Below are calculated values of the minimum optical phonon frequency and Young's modulus for 13 crystals of two elements. The method throughout was PET-OMAD-S, run in UPET.

```
crystal              min. optical phonon at Γ (cm⁻¹)  Young's modulus (GPa)
In4Au (Ccce)                                    24.2                     20
NaHg2 (P6/mmm)                                  34.6                     32
Bi4Te3 (R-3m)                                   35.5                     41
In2Ru (Fddd)                                    41.1                    125
LaHg3 (Cu3Au type)                              43.4                     39
Ca3Bi2 (P-3m1)                                  58.2                     35
YNb (WC type)                                   65.1                     38
Pd2Pt3 (C2/m)                                   95.1                    143
BaGe2 (CdI2 type)                              103.0                     70
W3Mo5 (C2)                                     103.8                    275
Mg2Al5 (C2/m)                                  110.4                     71
RuSe2 (Pa-3)                                   131.4                    245
Be2B (antifluorite)                            505.6                    305
```

Of the crystals listed, Be2B has the highest Young's modulus, at 305 GPa, whilst In4Au has the lowest, at 20 GPa. Taken across the table, the crystals with the higher minimum optical phonon frequency mostly show the higher Young's modulus too. Compare Ca3Bi2 and Bi4Te3. Although Ca3Bi2 has the higher minimum optical phonon frequency (58.2 cm⁻¹, with 35.5 cm⁻¹ for Bi4Te3), its Young's modulus is lower, at 35 GPa against 41 GPa. Minimum optical phonon frequency hardly separates BaGe2 from W3Mo5 (103.0 cm⁻¹ and 103.8 cm⁻¹), whereas Young's modulus does so clearly (70 GPa and 275 GPa).